### Overview of band gap and volume per atom in crystals of space group R3

For 8 crystals of space group R3, the table gives the band gap and volume per atom calculated with r2SCAN in the unnamed plane-wave code. Mean atomic masses in the table follow from the formulas and are not results of the calculations.

```json
[
  {"crystal": "CoNi3Si4", "band gap (eV)": 0.00, "volume per atom (Å³)": 10.898, "mean atomic mass (u)": 43.42},
  {"crystal": "Pd4Te5Se3", "band gap (eV)": 0.00, "volume per atom (Å³)": 23.204, "mean atomic mass (u)": 108.38},
  {"crystal": "LiTa2AgSe6", "band gap (eV)": 0.82, "volume per atom (Å³)": 22.754, "mean atomic mass (u)": 95.05},
  {"crystal": "Pt4Bi7Sb", "band gap (eV)": 0.00, "volume per atom (Å³)": 25.487, "mean atomic mass (u)": 197.08},
  {"crystal": "Ru8SiGe7", "band gap (eV)": 0.19, "volume per atom (Å³)": 14.138, "mean atomic mass (u)": 84.07},
  {"crystal": "LiTa2AgO6", "band gap (eV)": 2.79, "volume per atom (Å³)": 11.546, "mean atomic mass (u)": 57.27},
  {"crystal": "LiTa2AgS6", "band gap (eV)": 1.00, "volume per atom (Å³)": 19.841, "mean atomic mass (u)": 66.91},
  {"crystal": "Y3InO6", "band gap (eV)": 4.26, "volume per atom (Å³)": 14.105, "mean atomic mass (u)": 47.75}
]
```

The largest volume per atom in the table belongs to Pt4Bi7Sb (25.487 Å³), the smallest to CoNi3Si4 (10.898 Å³). In most cases, the crystals whose mean atomic mass is higher also have a larger volume per atom. One exception is Ru8SiGe7: its mean atomic mass is higher than that of LiTa2AgS6 (84.07 u against 66.91 u), yet its volume per atom is smaller (14.138 Å³ against 19.841 Å³).